Calculated surface energy and mean nearest-neighbour distance of films that contain lanthanum

Calculations with PBE in Quantum ESPRESSO provided the surface energy and mean nearest-neighbour distance for the 10 films that contain lanthanum in the following table.

| crystal | crystal structure | film | surface energy (J/m²) | mean nearest-neighbour distance (Å) |
|---|---|---|---|---|
| LaBO3(010) | P2_1/m | 7.7 Å | 1.00 | 1.5701 |
| LaTaO4(010) | Cmc2_1 | 7.5 Å | 0.64 | 2.0324 |
| La2CuO4(100) | I4/mmm | 8.0 Å | 0.92 | 2.1574 |
| LaCuSeO(100) | P4/nmm | 6.1 Å | 0.69 | 2.3438 |
| LaNi2P2(100) | I4/mmm | 4.0 Å | 1.23 | 2.3485 |
| La2SO2(11-20) | P-3m1 | 4.1 Å | 0.76 | 2.3507 |
| La2TeO2(101) | I4/mmm | 7.9 Å | 0.71 | 2.5008 |
| LaIrSi3(100) | I4mm | 8.6 Å | 1.22 | 2.5319 |
| La2Sb(100) | I4/mmm | 7.0 Å | 0.79 | 3.3104 |
| BaLaBi(010) | Imm2 | 5.2 Å | 0.42 | 3.4081 |

Sorting the entries by surface energy gives no recognizable pattern in the mean nearest-neighbour distance.